# Data set of density, maximum zone-centre phonon frequency without LO shift and minimum optical phonon frequency for crystals that contain scandium

The density, maximum zone-centre phonon frequency without LO shift and minimum optical phonon frequency given here for 9 crystals that contain scandium were obtained by calculation, using PET-OMat-S as implemented in UPET.

\begin{tabular}{lrrrr}
\hline
crystal & structure & density (g/cm³) & max. phonon at Γ, no LO shift (cm⁻¹) & min. optical phonon at Γ (cm⁻¹) \\
\hline
Y2Sc2BN5 & R3m & 5.01 & 651 & -518.02 \\
YScBN3 & P3m1 & 4.92 & 695 & -514.23 \\
YSc2AlN4 & Pmmm & 4.66 & 630 & -180.71 \\
ScNbO4 & P2\_1/c & 4.95 & 749 & -166.64 \\
ScHg2Se3F & P-6m2 & 7.96 & 272 & -63.30 \\
ScHfGaAu & F-43m & 10.50 & 194 & 53.31 \\
Sc2FeBiO6 & Cm & 4.16 & 698 & 67.85 \\
Sc3GaInN5 & Cm & 5.61 & 590 & 99.96 \\
Sc3AlN4 & C2/m & 4.18 & 657 & 180.05 \\
\hline
\end{tabular}

The maximum zone-centre phonon frequency without LO shift and the density tend to run in opposite directions here: a higher maximum zone-centre phonon frequency without LO shift usually comes with a lower density. Compare ScNbO4 with Sc3AlN4. Although ScNbO4 has the higher maximum zone-centre phonon frequency without LO shift (749 cm⁻¹, against 657 cm⁻¹ for Sc3AlN4), its density of 4.95 g/cm³ is higher than the 4.18 g/cm³ of Sc3AlN4.

For the 5 crystals in the table that contain nitrogen, the density averages 4.88 g/cm³, while the remaining crystals average 6.89 g/cm³. The highest density in the table belongs to ScHfGaAu, at 10.50 g/cm³. The lowest belongs to Sc2FeBiO6, at 4.16 g/cm³.

In the phonon tables, a negative frequency is the usual way of writing an imaginary one. Such a value means that the structure is not stable in this form. Not every crystal here is known to be makeable. Calculations like these cannot settle that, and some of the crystals exist only on paper.